Crystals of space group I-4m2: calculated basal-plane product of resistivity and mean free path, Debye temperature and c-axis Drude plasma energy

The basal-plane product of resistivity and mean free path, Debye temperature and c-axis Drude plasma energy shown in the table for 7 crystals of space group I-4m2 are not measured but computed, using PBEsol as implemented in VASP.

```
crystal	basal-plane product of resistivity and mean free path (×10⁻¹⁶ Ω m²)	elastic Debye temperature (K)	c-axis Drude plasma energy (eV)
BaMgAl3	19.05	373.41	2.931
CuAg2Sn	11.14	206.64	5.663
TiAl2Ir	25.07	398.40	6.045
HfPtRuSi2	16.26	384.19	6.058
SrCuPdGe2	12.50	282.23	6.122
InAgAu2	9.98	175.74	6.810
AlCuPt2	15.07	248.85	7.274
```

On the whole, the basal-plane product of resistivity and mean free path and the Debye temperature rise together: where the basal-plane product of resistivity and mean free path is larger, the Debye temperature is mostly higher too, with some exceptions. A counterexample is provided by BaMgAl3, whose basal-plane product of resistivity and mean free path of 19.05 ×10⁻¹⁶ Ω m² is larger than the 16.26 ×10⁻¹⁶ Ω m² of HfPtRuSi2, while its Debye temperature (373.41 K) is nevertheless lower than the 384.19 K of HfPtRuSi2. The two ends of the table in Debye temperature are TiAl2Ir, with 398.40 K, and InAgAu2, with 175.74 K, the former having the highest Debye temperature and the latter the lowest Debye temperature.